**Work function, net spin moment per atom and density of states near the Fermi level of films that contain iron**

This table holds calculated work function, net spin moment per atom and density of states near the Fermi level for 8 films that contain iron. The calculations used PW91 and were run in SIESTA 5.4.2. The crystal structures were relaxed beforehand with PBEsol.

| crystal | crystal structure | film | work function (eV) | net moment per atom (μB) | DOS within 0.2 eV of the Fermi level (states/eV per atom) |
|---|---|---|---|---|---|
| Fe3Pt(111) | Cu3Au type | 8.5 Å | 4.7 | 2.2 | 1.16 |
| FeCoNi2(110) | Pmmm | 8.0 Å | 4.9 | 1.4 | 0.88 |
| FeNi3(100) | I4/mmm | 7.0 Å | 4.5 | 1.2 | 1.10 |
| Fe2TeSe(11-20) | P-6m2 | 5.8 Å | 4.5 | 0.9 | 1.01 |
| FeB(001) | Pnma | 9.9 Å | 4.6 | 0.8 | 0.66 |
| FeMo2(11-20) | CdI2 type | 4.3 Å | 4.3 | 0.8 | 1.21 |
| CsFe2As2(101) | I4/mmm | 7.2 Å | 3.3 | 0.7 | 0.75 |
| Fe2Ni2AsP(11-20) | R-3m | 7.4 Å | 4.3 | 0.5 | 0.57 |

Of all crystals listed, Fe3Pt(111) has the largest net spin moment per atom (2.2 μB) and Fe2Ni2AsP(11-20) the smallest (0.5 μB). The work function and the net spin moment per atom tend to increase together in this table. FeB(001) and FeNi3(100) go against this tendency. FeB(001) has the larger work function of the two (4.6 eV against 4.5 eV). Yet its net spin moment per atom is smaller: 0.8 μB against 1.2 μB.